The following table covers 11 crystals that contain manganese. Their density of states near the Fermi level, maximum atomic spin moment and degree of spin polarisation near the Fermi level are not measured values but results of LDA calculations that I carried out with GPAW. Before these calculations, I relaxed the crystal structures with PBEsol. The column of mean atomic masses is derived from the formulas alone.

| crystal | structure | DOS within 0.2 eV of the Fermi level (states/eV per atom) | max. spin moment of an atom (μB) | degree of spin polarisation (%) | mean atomic mass (u) |
|---|---|---|---|---|---|
| MnFeCo3Ni3 | P4mm | 1.38 | 2.542 | 12.8 | 57.96 |
| MnFePb2O6 | P4/mmm | 0.44 | 2.595 | 27.8 | 62.12 |
| MnSn2 | P4/mmm | 0.81 | 2.687 | 6.0 | 97.45 |
| Mn2GeB | Pmn2_1 | 0.87 | 1.547 | 4.9 | 48.33 |
| MnCd2 | P4/mmm | 0.83 | 3.129 | 47.0 | 93.25 |
| MnFe3 | P2/m | 1.16 | 2.032 | 36.7 | 55.62 |
| MnAs | NiAs type | 0.84 | 2.212 | 21.4 | 64.93 |
| NbMnSi | P-62m | 0.77 | 0.534 | 28.5 | 58.64 |
| Mn4HgPb | P-6m2 | 1.02 | 3.155 | 17.7 | 104.59 |
| CaMnSi | P4/nmm | 0.76 | 1.723 | 6.6 | 41.03 |
| MnFeNiPt | P4mm | 1.39 | 3.228 | 56.4 | 91.14 |

Crystals with a larger maximum atomic spin moment mostly have a higher mean atomic mass as well. MnFe3 does not fit this tendency: its maximum atomic spin moment is larger than that of NbMnSi (2.032 μB against 0.534 μB), yet its mean atomic mass is lower (55.62 u against 58.64 u). MnFeNiPt and MnSn2 also depart from the tendency. Although the maximum atomic spin moment of MnFeNiPt is larger, at 3.228 μB compared with 2.687 μB for MnSn2, its mean atomic mass (91.14 u) is lower than that of MnSn2 (97.45 u). The maximum atomic spin moment ranges from 0.534 μB for NbMnSi to 3.228 μB for MnFeNiPt.